The values in the table are computed ones: the maximum zone-centre phonon frequency without LO shift, minimum direct gap and minimum optical phonon frequency of 6 crystals with the cubic perovskite structure, from rSCAN runs in VASP. The mean atomic mass in the table is not a result of the calculations but follows directly from the formula.

| crystal | max. phonon at Γ, no LO shift (cm⁻¹) | minimum direct gap (eV) | mean atomic mass (u) | min. optical phonon at Γ (cm⁻¹) |
|---|---|---|---|---|
| GeSnO3 | 779.8 | 2.7 | 48 | −249 |
| CaSnO3 | 768.5 | 3.6 | 41 | −135 |
| TlPbI3 | 90.7 | 1.6 | 158 | −36 |
| SrHfO3 | 600.7 | 4.7 | 63 | 41 |
| SrSnO3 | 714.2 | 3.0 | 51 | 83 |
| BaSnO3 | 616.8 | 2.0 | 61 | 136 |

Among these crystals, TlPbI3 has the lowest maximum zone-centre phonon frequency without LO shift, 90.7 cm⁻¹, while GeSnO3 has the highest maximum zone-centre phonon frequency without LO shift, 779.8 cm⁻¹. Most crystals with a higher mean atomic mass show a lower maximum zone-centre phonon frequency without LO shift, but this holds as a tendency rather than a rule. Compare GeSnO3 with CaSnO3. Although GeSnO3 has a higher mean atomic mass (48 u versus 41 u), its maximum zone-centre phonon frequency without LO shift is higher (779.8 cm⁻¹ versus 768.5 cm⁻¹). A clear example of a group trend is CaSnO3 768.5 cm⁻¹, SrSnO3 714.2 cm⁻¹, BaSnO3 616.8 cm⁻¹: one element moves down its group, and with each step the maximum zone-centre phonon frequency without LO shift goes down. In the phonon table, a negative frequency stands for an imaginary one. Where one appears, the structure is not stable in this form.